# Crystals that contain silicon and their volume per atom, bulk modulus, density and formation energy

The table lists the volume per atom, bulk modulus, density and formation energy of 12 crystals that contain silicon. All values were calculated with PET-OMat-S in UPET 0.3.1.

| crystal | structure | volume per atom (Å³) | bulk modulus (GPa) | density (g/cm³) | formation energy (eV/atom) |
|---|---|---|---|---|---|
| Si3GeSn4 | R3m | 28.28 | 46.37 | 4.64 | 0.19 |
| VSi4C5 | R3m | 10.72 | 202.77 | 3.46 | -0.13 |
| NbSiBi | P4/nmm | 19.93 | 110.32 | 9.16 | -0.18 |
| MoSiGe | Fdd2 | 14.53 | 169.91 | 7.49 | -0.20 |
| CoPdSiGe | Pmn2_1 | 14.14 | 154.22 | 7.81 | -0.37 |
| Hf2TaSi2Ge4 | C222 | 16.81 | 134.61 | 9.71 | -0.38 |
| ZrHfSiC | P4/mmm | 16.13 | 150.10 | 7.97 | -0.39 |
| Ni2PdPtSiGe3 | Pm | 14.82 | 136.28 | 9.31 | -0.40 |
| Nb2V2Si4As3P | I4mm | 15.20 | 154.87 | 5.97 | -0.51 |
| TiCo2NiSi2 | P2_1/c | 12.19 | 183.46 | 6.37 | -0.59 |
| ZrHfCo4Si4 | Cmmm | 13.46 | 179.67 | 7.62 | -0.78 |
| Lu2Pd2Si | P4/mbm | 19.61 | 97.39 | 10.01 | -0.79 |

The lowest bulk modulus belongs to Si3GeSn4 (46.37 GPa). The highest belongs to VSi4C5 (202.77 GPa). Crystals with a larger volume per atom mostly have a lower bulk modulus.

NbSiBi and Lu2Pd2Si break the pattern. The volume per atom is 19.93 Å³ for NbSiBi and 19.61 Å³ for Lu2Pd2Si. The bulk modulus is 110.32 GPa for NbSiBi and 97.39 GPa for Lu2Pd2Si, so that of NbSiBi is higher. We can split the table in two. The 3 crystals that contain cobalt average 172.45 GPa in bulk modulus. The others average 133.62 GPa.